Using UPET at the PET-OMat-S level, the maximum zone-centre phonon frequency without LO shift, minimum optical phonon frequency and density were obtained for 11 crystals that contain sulfur. They are listed below.

\begin{tabular}{lrrrr}
\hline
crystal & structure & max. phonon at Γ, no LO shift (cm⁻¹) & min. optical phonon at Γ (cm⁻¹) & density (g/cm³) \\
\hline
Cd2SeS & P-4m2 & 235.7 & 48.63 & 4.98 \\
Pb4TeSeS2 & P3m1 & 222.8 & 22.46 & 6.06 \\
RuMoS5 & I4mm & 523.2 & -137.90 & 2.74 \\
Cd3Se2S & I-4m2 & 241.9 & 40.97 & 5.10 \\
RuS2 & Pnnm & 466.6 & 152.87 & 5.91 \\
HgPb2S3 & Immm & 214.1 & -49.01 & 7.77 \\
Ga2CdS4 & Cccm & 390.8 & -61.21 & 4.12 \\
NaCrS2 & R-3m & 310.4 & 133.73 & 3.19 \\
HfVS4 & P-4m2 & 379.7 & -93.86 & 5.24 \\
LaLuTa2S8 & Cm & 449.1 & -46.27 & 5.40 \\
Cd2Pb3SeS4 & R3m & 237.8 & -35.44 & 6.99 \\
\hline
\end{tabular}

At 152.87 cm⁻¹, the minimum optical phonon frequency of RuS2 is the highest in the table. That of RuMoS5, -137.90 cm⁻¹, is the lowest. The maximum zone-centre phonon frequency without LO shift and the minimum optical phonon frequency appear unrelated for these crystals.

In the table of phonon frequencies, a negative entry denotes an imaginary frequency, and this indicates that the structure is not stable in this form.